For 9 crystals of two elements, the effective electron mass and band gap below were computed with WC using SIESTA 5.4.2. All structures had been relaxed with r2SCAN first. Unlike the other columns, the mean atomic mass is fixed by the formula.

| crystal | electron mass (mₑ) | mean atomic mass (u) | band gap (eV) |
|---|---|---|---|
| CO2 (P6_222) | 1.15 | 14.7 | 6.093 |
| TiO2 (P6_222) | 1.13 | 26.6 | 3.355 |
| Sr3P4 (Fdd2) | 0.69 | 55.3 | 0.813 |
| GeO2 (P6_222) | 0.38 | 34.9 | 3.100 |
| Ag2S (Pn-3m) | 0.34 | 82.6 | 1.684 |
| SnO2 (P6_222) | 0.34 | 50.2 | 1.803 |
| Sr3As4 (Fdd2) | 0.33 | 80.4 | 0.611 |
| Cu2S (Pn-3m) | 0.23 | 53.1 | 1.533 |
| Sr2Si (Pnma) | 0.15 | 67.8 | 0.325 |

At the extremes of band gap stand CO2 with 6.093 eV and Sr2Si with 0.325 eV. Broadly, band gap and mean atomic mass run opposite, so a larger band gap usually means a lower mean atomic mass. The trend fails for Ag2S against Sr3P4. With the larger band gap (1.684 eV against 0.813 eV), Ag2S has the higher mean atomic mass (82.6 u against 55.3 u). The 4 crystals that contain oxygen average 3.588 eV in band gap, the others 0.993 eV.